The change in volume per atom, substitution energy and distance to the site's neighbours shown below for 7 antimony-doped crystals were calculated with MACE-MPA-0, with every run done in MACE.

```
crystal     crystal structure                      defect  change in volume (%)  substitution energy (eV)  mean distance to neighbours (Å)
MgCdSiSnO6                 R3  Sb-doped, cell of 40 atoms                 4.031                      4.66                            2.337
Ge3N4                   Fd-3m  Sb-doped, cell of 28 atoms                 3.738                      2.83                            2.050
Be2SiGeAs4                I-4  Sb-doped, cell of 40 atoms                 1.548                      0.83                            2.624
Si4Ge                    R-3m  Sb-doped, cell of 40 atoms                 1.310                      0.62                            2.584
BeSe              zinc blende  Sb-doped, cell of 54 atoms                 0.858                      3.17                            2.392
CdSnS3                    R32  Sb-doped, cell of 30 atoms                 0.679                      0.70                            2.649
SnPbSe2                  R-3m  Sb-doped, cell of 28 atoms                 0.176                      0.67                            2.934
```

The highest substitution energy in the table, 4.66 eV, is found for Sb-doped MgCdSiSnO6. At the other end, Sb-doped Si4Ge has the lowest substitution energy, 0.62 eV. In this set, a higher substitution energy generally comes with a smaller distance to the site's neighbours, although the relation is not strict. Sb-doped CdSnS3 goes against the trend when set beside Sb-doped Si4Ge. Its substitution energy is higher, 0.70 eV against 0.62 eV, while its distance to the site's neighbours is larger, 2.649 Å against 2.584 Å. We treat the defects as neutral, with energies for atoms exchanged with the pure elements.